## Density, formation energy and mean nearest-neighbour distance of crystals that contain tantalum

Using SevenNet 0.13.0 with SevenNet-0, we calculated the density, formation energy and mean nearest-neighbour distance for 10 crystals that contain tantalum. The table shows what came out. The mean atomic mass simply follows from each formula and does not come from the calculations.

```
crystal    structure  density (g/cm³)  formation energy (eV/atom)  mean nearest-neighbour distance (Å)  mean atomic mass (u)
TaW7            C2/m             18.5                      −0.125                               2.7356                183.48
TiTaSi4         Pmma              6.4                      −0.513                               2.5238                 56.86
LaTaPb2O6     P4/mmm              8.4                      −2.033                               2.2569                 83.03
TaWN2          P-3m1             15.5                      −0.579                               2.2079                 98.20
TaMoCN          P3m1             11.6                      −0.418                               2.2056                 75.73
Sr4TaRhO8       C2/m              6.2                      −2.586                               2.1439                 54.45
Ba3Ta2O8        R-3m              6.3                      −3.005                               2.0525                 69.38
TaVCN          P-6m2              9.2                      −0.689                               2.0424                 64.48
LuTaO4            Pc              9.4                      −3.305                               1.9688                 69.99
TaAlO4          C2/m              6.2                      −2.978                               1.8812                 45.32
```

As a rule of thumb for this table, the formation energy is higher in crystals whose mean nearest-neighbour distance is larger. The tendency does not hold everywhere. Compare LaTaPb2O6 and TaMoCN: the mean nearest-neighbour distance is 2.2569 Å for LaTaPb2O6 and 2.2056 Å for TaMoCN, while the formation energy is −2.033 eV/atom for LaTaPb2O6 and −0.418 eV/atom for TaMoCN, so the formation energy of LaTaPb2O6 is lower. A similar mean nearest-neighbour distance does not mean a similar formation energy: Ba3Ta2O8 has 2.0525 Å and TaVCN has 2.0424 Å, but their formation energies are −3.005 eV/atom and −0.689 eV/atom. Whether all of these crystals can be made is not something these calculations can answer, and some of them have so far only been described on paper.